Let's start with the table. It holds the lattice parameter a and minimum direct gap of 10 crystals of space group Pnnm, all computed with LDA in GPAW.

| crystal | a (Å) | minimum direct gap (eV) |
|---|---|---|
| FeSe2 | 4.6860 | 0.9 |
| OsSb2 | 5.8990 | 0.8 |
| RuSe2 | 4.8116 | 1.0 |
| FeAs2 | 5.2108 | 0.5 |
| OsSe2 | 4.8019 | 0.8 |
| RuAs2 | 5.3944 | 0.8 |
| FeP2 | 4.8969 | 0.7 |
| FeS2 | 4.3381 | 1.3 |
| OsAs2 | 5.3887 | 0.9 |
| CdCl2 | 5.8186 | 2.8 |

If you look for a relation between the minimum direct gap and the lattice parameter a here, you won't find a clear one. If you scan the lattice parameter a column, the top value belongs to OsSb2 with 5.8990 Å and the bottom value to FeS2 with 4.3381 Å.